### Calculated band gap, surface energy and mean nearest-neighbour distance for films that contain potassium

Below are the band gap, surface energy and mean nearest-neighbour distance of 16 films that contain potassium. All values were calculated with PBE using VASP 6.6.1.

```
crystal,crystal structure,film,band gap (eV),surface energy (J/m²),mean nearest-neighbour distance (Å)
KNiS2(001),C2/c,10.2 Å,0.0,0.403,2.3779
KTl2Bi(110),Heusler,11.5 Å,0.0,0.218,3.4267
K2CuAs(010),Cmcm,11.4 Å,0.0,0.577,2.7965
KCO2(010),Pbam,5.5 Å,0.0,1.347,1.6144
KHg2(110),Imma,6.7 Å,0.0,0.218,3.3127
K3PtO2(100),P4_2/mnm,12.5 Å,0.0,0.450,2.2790
KNi2S2(101),I4/mmm,3.7 Å,0.0,0.245,2.3469
KFeSe2(001),C2/c,7.8 Å,0.0,0.408,2.5392
K3P(0001),P6_3/mmc,5.1 Å,0.2,0.207,3.4236
KLaPdO3(100),C2/m,13.0 Å,0.3,0.501,2.2352
KBiS2(11-20),R-3m,4.2 Å,2.4,0.196,2.6959
KInS2(11-20),R-3m,7.9 Å,2.4,0.136,2.6969
CsKBr2(11-20),R-3m,7.5 Å,3.5,0.182,3.3799
Cs2KScCl6(110),Fm-3m,11.7 Å,3.7,0.168,2.7850
KBrO3(11-20),R3m,9.1 Å,4.3,0.117,1.9135
K2NaCl3(110),I4/mmm,12.4 Å,4.8,0.091,2.9329
```

The highest surface energy in the table belongs to KCO2(010) (1.347 J/m²), the lowest to K2NaCl3(110) (0.091 J/m²). Band gap and surface energy tend to move in opposite directions here: a higher surface energy mostly comes with a smaller band gap. One exception is KLaPdO3(100): its surface energy is higher than that of KTl2Bi(110) (0.501 J/m² against 0.218 J/m²), yet its band gap is larger (0.3 eV against 0.0 eV). Averaged over the 4 crystals that contain oxygen, the surface energy is 0.604 J/m². For the rest it is 0.254 J/m².